We calculated the density of states near the Fermi level, density and volume per atom of 11 crystals of space group P-3m1 using PBE+D3(BJ) as implemented in GPAW 26.7.0. The table below collects the values. The average atomic mass came from the formula alone, not from the calculations.

<table>
<tr><th>crystal</th><th>DOS within 0.2 eV of the Fermi level (states/eV per atom)</th><th>density (g/cm³)</th><th>mean atomic mass (u)</th><th>volume per atom (Å³)</th></tr>
<tr><td>HfPt2Se6</td><td>0.13</td><td>8.94</td><td>115.83</td><td>21.524</td></tr>
<tr><td>PtSnSe2S2</td><td>0.11</td><td>6.99</td><td>89.31</td><td>21.230</td></tr>
<tr><td>VSn2S6</td><td>0.29</td><td>4.32</td><td>53.41</td><td>20.547</td></tr>
<tr><td>NbSnSe4</td><td>0.38</td><td>6.34</td><td>87.92</td><td>23.038</td></tr>
<tr><td>ZrTiSe2S2</td><td>0.16</td><td>4.79</td><td>60.19</td><td>20.857</td></tr>
<tr><td>TiSn2Te6</td><td>0.57</td><td>6.78</td><td>116.77</td><td>28.577</td></tr>
<tr><td>LiTa2S4</td><td>0.38</td><td>7.13</td><td>71.01</td><td>16.541</td></tr>
<tr><td>PtSb2</td><td>0.51</td><td>10.60</td><td>146.20</td><td>22.906</td></tr>
<tr><td>ZrTiTe4</td><td>0.41</td><td>6.78</td><td>108.25</td><td>26.501</td></tr>
<tr><td>Ti2TaSe2S4</td><td>0.34</td><td>5.45</td><td>62.54</td><td>19.067</td></tr>
<tr><td>Al2Te3</td><td>0.34</td><td>5.48</td><td>87.35</td><td>26.456</td></tr>
</table>

Crystals with a higher mean atomic mass mostly had a larger volume per atom as well. The tendency did not hold for HfPt2Se6 and Al2Te3. Although HfPt2Se6 had the higher mean atomic mass, 115.83 u against 87.35 u, its volume per atom was smaller (21.524 Å³ against 26.456 Å³). The 3 crystals that contain tellurium had a mean volume per atom of 27.178 Å³, the rest one of 20.714 Å³.